### The band gaps of crystals that contain aluminium

Calculations with PBE in GPAW provide the band gaps of the 16 crystals that contain aluminium gathered in the table below. The geometries on which these values rest were obtained earlier by relaxation with PBEsol. The mean atomic mass is listed alongside the calculated values, although it follows simply from the composition given by the formula.

```
crystal         structure  mean atomic mass (u)  band gap (eV)
MgAlGa3CdO8           R3m                  35.8          2.603
Al2CuAg              Pmm2                  56.3          0.000
Al2GaP3              C222                  36.1          1.610
AlIn3Au2             Cmmm                 127.6          0.000
AlBSbP               P3m1                  47.6          0.732
AlWMo3S8              R3m                  58.1          0.000
AlGa2BN4               Pm                  29.2          2.602
AlCuTe2             I-42d                  86.4          1.153
Al5InAs4P2           Pmm2                  50.9          1.270
Al2GaIn3Sb6          P3m1                  99.9          0.000
AlAuTe2              P3m1                 119.8          0.000
AlBAsN               Pmm2                  31.7          0.000
AlF3            ReO3 type                  21.0          7.595
YScAlN3              Imm2                  33.8          0.578
ScAlInN3             P3m1                  38.1          1.327
AlGa3Ag4Te4Se4         C2                  93.4          0.492
```

The band gap broadly moves against the mean atomic mass, so that crystals whose mean atomic mass is higher tend to have a band gap that is smaller. Compare AlCuTe2 and AlBAsN. Although the mean atomic mass of AlCuTe2 is higher (86.4 u against 31.7 u), its band gap (1.153 eV) is larger than the 0.000 eV of AlBAsN.

It is well established that PBE tends to give band gaps smaller than those found by measurement.